Crystals of four elements: volume per atom and maximum zone-centre phonon frequency without LO shift

The table lists the volume per atom and maximum zone-centre phonon frequency without LO shift of 14 crystals of four elements, calculated with PBE in the unnamed code.

| crystal | volume per atom (Å³) | max. phonon at Γ, no LO shift (cm⁻¹) |
|---|---|---|
| TaNb2AsO10 (Amm2) | 16.33 | 962 |
| YScTa2O8 (C2) | 11.91 | 789 |
| YTiTa2O8 (C2) | 11.67 | 776 |
| LiOsSn2O6 (Fm-3m) | 12.28 | 771 |
| Li2ZrTeO6 (R3) | 11.05 | 761 |
| Sc3Al2GaN6 (R3) | 12.75 | 660 |
| AlBSbP (P3m1) | 19.78 | 641 |
| ScGaIn2N4 (Cm) | 14.55 | 614 |
| LuGaIn2O6 (R3) | 12.58 | 594 |
| NaLaSO (P4/nmm) | 20.16 | 464 |
| Mg2ZnSe2S (I-4m2) | 24.50 | 327 |
| Zn3HgSe2S2 (P3m1) | 23.40 | 301 |
| Sc2GeTe3Se (Imm2) | 28.03 | 224 |
| Cd2Hg3Te3Se2 (Cm) | 33.93 | 163 |

Crystals with a higher maximum zone-centre phonon frequency without LO shift mostly have a smaller volume per atom. The tendency does not hold for TaNb2AsO10 and Li2ZrTeO6. Although the maximum zone-centre phonon frequency without LO shift of TaNb2AsO10 is higher (962 cm⁻¹ against 761 cm⁻¹), its volume per atom is larger (16.33 Å³ against 11.05 Å³). AlBSbP and LuGaIn2O6 form another exception: AlBSbP has the higher maximum zone-centre phonon frequency without LO shift (641 cm⁻¹ against 594 cm⁻¹), but its volume per atom of 19.78 Å³ is larger than the 12.58 Å³ of LuGaIn2O6. On average, the maximum zone-centre phonon frequency without LO shift is 254 cm⁻¹ for the 4 crystals that contain selenium and 703 cm⁻¹ for the rest. The maximum zone-centre phonon frequency without LO shift of TaNb2AsO10, 962 cm⁻¹, is the highest value in the table, and that of Cd2Hg3Te3Se2, 163 cm⁻¹, is the lowest.